We calculate the elastic constant C44 and shear modulus of 8 crystals of space group I-4 that contain sulfur with PET-MAD-S 1.6, using UPET, and collect the results in the table below. The mean atomic mass follows from the formula alone and is not a result of the calculations.

\begin{tabular}{lrrr}
\hline
crystal & C44 (GPa) & mean atomic mass (u) & shear modulus (GPa) \\
\hline
MgHg4S5 & 20.94 & 98.70 & 13 \\
BeAg2SnS4 & 23.86 & 58.96 & 20 \\
BeAg2GeS4 & 25.46 & 53.20 & 22 \\
LiAl2AgS4 & 30.73 & 37.13 & 22 \\
Li2AlInS4 & 31.87 & 35.49 & 21 \\
Cu2HgSiS4 & 34.28 & 60.50 & 25 \\
Li2ZnSiS4 & 34.28 & 29.45 & 23 \\
Al2HgS4 & 34.36 & 54.68 & 24 \\
\hline
\end{tabular}

- The highest shear modulus belongs to Cu2HgSiS4, with 25 GPa. At the other end, the shear modulus of MgHg4S5 is lowest, with 13 GPa.
- In most cases, the crystal with the higher elastic constant C44 also has the higher shear modulus.
- Compared with BeAg2GeS4, Li2AlInS4 has a higher elastic constant C44 (31.87 GPa against 25.46 GPa) but a lower shear modulus (21 GPa against 22 GPa), contrary to the trend.